Density, band gap and mean nearest-neighbour distance of crystals of three elements

This table collects calculated density, band gap and mean nearest-neighbour distance for 12 crystals of three elements, obtained with PBE+D3 in VASP 6.6.1. Unlike the other columns, the mean atomic mass is not calculated but taken from the formula.

| crystal | density (g/cm³) | mean atomic mass (u) | band gap (eV) | mean nearest-neighbour distance (Å) |
|---|---|---|---|---|
| CaHgBi (half-Heusler) | 8.022 | 149.88 | 0.0 | 3.12 |
| CaCdPb (P-62m) | 7.171 | 119.90 | 0.0 | 3.10 |
| GaInSb2 (P3m1) | 5.476 | 107.02 | 0.0 | 2.72 |
| GaInSe2 (P6_3mc) | 5.170 | 85.62 | 0.3 | 2.58 |
| GaAlAs2 (Pmc2_1) | 4.411 | 61.64 | 1.0 | 2.46 |
| SbI3Cl8 (P-1) | 3.273 | 65.51 | 0.9 | 2.45 |
| GaAlP2 (Pmc2_1) | 3.210 | 39.66 | 1.4 | 2.37 |
| CaBe2P2 (P-3m1) | 2.562 | 24.01 | 0.7 | 2.34 |
| In2PN (P-6m2) | 5.325 | 68.66 | 0.0 | 2.33 |
| AlB3P4 (P-6m2) | 2.041 | 22.91 | 0.2 | 1.99 |
| InCuO2 (P6_3/mmc) | 6.215 | 52.59 | 0.3 | 1.94 |
| GaAlN2 (Pmc2_1) | 4.697 | 31.18 | 3.0 | 1.91 |

Among these crystals, the mean nearest-neighbour distance is largest for CaHgBi (3.12 Å) and smallest for GaAlN2 (1.91 Å). The mean atomic mass and the mean nearest-neighbour distance tend to rise together across the table. An exception appears when InCuO2 is compared with CaBe2P2. With a mean atomic mass of 52.59 u against 24.01 u, InCuO2 has the higher mean atomic mass, while its mean nearest-neighbour distance (1.94 Å) is smaller than that of CaBe2P2 (2.34 Å).